**Work function and density of states near the Fermi level of films with (001) faces**

The following table contains calculated values of the work function and density of states near the Fermi level for 8 films with (001) faces. The calculations were carried out in VASP 6.6.1 with vdW-DF-cx. All calculations were performed on structures previously relaxed with PBEsol.

| crystal | crystal structure | film | work function (eV) | DOS within 0.2 eV of the Fermi level (states/eV per atom) |
|---|---|---|---|---|
| Ni2PtSi3(001) | – | 8 Å, Pt at the surface | 4.853 | 0.38 |
| CoNi2Si3(001) | – | 8 Å, Co at the surface | 4.678 | 0.42 |
| MoSi2(001) | I4/mmm | 15.6 Å | 4.590 | 0.24 |
| NiSi(001) | Pnma | 11.1 Å | 4.575 | 0.38 |
| TiNi2Si3(001) | – | 8 Å, Ti at the surface | 4.420 | 0.70 |
| TiGe2(001) | Fddd | 10.9 Å | 4.170 | 0.72 |
| BaNiS2(001) | P4/nmm | 8.8 Å | 4.104 | 0.47 |
| TiSi2(001) | Fddd | 17.0 Å | 3.767 | 0.48 |

Crystals with a higher density of states near the Fermi level mostly have a smaller work function. TiNi2Si3(001) and BaNiS2(001) run against this tendency. Although TiNi2Si3(001) has the higher density of states near the Fermi level (0.70 states/eV per atom, compared with 0.47 states/eV per atom for BaNiS2(001)), its work function of 4.420 eV is larger than the 4.104 eV of BaNiS2(001). Ni2PtSi3(001) is found to have the largest work function in the table (4.853 eV), while TiSi2(001) has the smallest (3.767 eV). Averaged over the 3 crystals that contain titanium, the work function is 4.119 eV, and averaged over the others, 4.560 eV.